## Calculated defect formation energy, density of states near the Fermi level, maximum shift of a host atom and outward shift of the neighbours of ruthenium vacancies

This table holds calculated values of the defect formation energy, density of states near the Fermi level, maximum shift of a host atom and outward shift of the neighbours for 7 ruthenium vacancies. All calculations used r2SCAN and were run in the unnamed plane-wave code.

```
crystal	crystal structure	defect	defect formation energy (eV)	DOS within 0.4 eV of the Fermi level (states/eV per atom)	max. shift of a host atom (Å)	mean outward shift of neighbours (Å)
RuSi	CsCl type	Ru vacancy, cell of 31 atoms	2.2	0.2	0.1	-0.113
ZrRu	CsCl type	Ru vacancy, cell of 31 atoms	0.7	0.4	0.1	-0.050
Al7AgPt5Ru2	R3m	Ru vacancy (site 1 of 2), cell of 44 atoms	1.2	0.5	0.5	-0.029
TaNbRu6	C2/m	Ru vacancy (next to 1 Nb, 8 Ru and 3 Ta), cell of 31 atoms	2.3	1.0	0.1	-0.017
PtRu3	Imm2	Ru vacancy (next to 3 Pt and 9 Ru), cell of 35 atoms	1.7	1.1	0.1	-0.013
Ru	hcp	Ru vacancy, cell of 35 atoms	2.9	0.8	0.0	-0.002
PtRu2	Immm	Ru vacancy, cell of 26 atoms	2.5	1.0	0.1	0.007
```

The density of states near the Fermi level and the outward shift of the neighbours broadly follow each other in this table: where one is higher, the other is mostly larger. An example that does not fit is the Ru vacancy in TaNbRu6, whose density of states near the Fermi level (1.0 states/eV per atom) is higher than that of the Ru vacancy in Ru (0.8 states/eV per atom), although its outward shift of the neighbours (−0.017 Å) is smaller than that of the Ru vacancy in Ru (−0.002 Å).